I run PBEsol calculations in GPAW for 15 films with (110) faces, and the table shows the resulting maximum atomic spin moment and mean nearest-neighbour distance.

| crystal | crystal structure | film | max. spin moment of an atom (μB) | mean nearest-neighbour distance (Å) |
|---|---|---|---|---|
| NbFeCoSi(110) | F-43m | 4.1 Å | 0.00 | 2.359 |
| Al2CoAg(110) | P4mm | 6.8 Å | 0.00 | 2.465 |
| Co3Pd(110) | Pmmm | 4.1 Å | 1.88 | 2.393 |
| CoPt(110) | P4/mmm | 5.6 Å | 2.03 | 2.593 |
| CrN(110) | rock salt | 4.3 Å | 2.13 | 1.985 |
| Fe3Sn(110) | Fm-3m | 4.2 Å | 2.40 | 2.467 |
| Fe3Si(110) | Fm-3m | 3.9 Å | 2.59 | 2.384 |
| MnAl(110) | P4/mmm | 11.6 Å | 2.69 | 2.565 |
| MnAl2Fe(110) | P4/mmm | 4.0 Å | 2.69 | 2.553 |
| InFeCo2(110) | Heusler | 8.3 Å | 2.74 | 2.435 |
| FeCo2Si(110) | Heusler | 3.9 Å | 2.85 | 2.356 |
| Fe3Co2Ni(110) | P4/mmm | 8.0 Å | 2.89 | 2.382 |
| FeCoPd(110) | I4mm | 7.8 Å | 2.93 | 2.406 |
| MnInNi2(110) | Heusler | 4.2 Å | 3.56 | 2.470 |
| Cs2NaFeF6(110) | Fm-3m | 12.3 Å | 4.12 | 2.191 |

Averaged over the crystals that contain cobalt, 8 in all, the maximum atomic spin moment is 1.92 μB. For the rest it is 2.88 μB. In this table, the mean nearest-neighbour distance does not follow the maximum atomic spin moment in any clear way.